Listed here are the ionisation energy and band gap of 9 films that contain selenium, as obtained from PBEsol calculations run in CP2K 2026.2. Before these calculations, all structures were relaxed with r2SCAN.

```
crystal          crystal structure    film  ionisation energy (eV)  band gap (eV)
LuAgSe2(001)            P2_12_12_1   6.7 Å                     6.2            2.3
Zn4SeS3(11-20)                P3m1   7.7 Å                     6.1            2.4
Zn3SeS2(11-20)                P3m1   7.7 Å                     5.9            2.2
Al2Se3(010)                     Cc   6.7 Å                     5.9            2.0
ZnSe(10-10)                 P6_3mc   6.9 Å                     5.7            1.6
KSeCN(010)                    Pbcm  16.7 Å                     5.5            3.6
Zn3TeSeS(100)                 Imm2   6.1 Å                     5.2            1.4
SnPbTeSe(11-20)                R3m   4.4 Å                     4.7            1.1
SnPb2Se3(11-20)              P-3m1   8.6 Å                     4.5            0.8
```

No crystal in the table exceeds the band gap of KSeCN(010), which is 3.6 eV, and none falls below that of SnPb2Se3(11-20), which is 0.8 eV. There is a tendency for the ionisation energy to be higher when the band gap is larger. One exception is KSeCN(010). Its band gap is larger than that of Zn3SeS2(11-20) (3.6 eV against 2.2 eV), and still its ionisation energy, at 5.5 eV, is lower than that of Zn3SeS2(11-20), at 5.9 eV.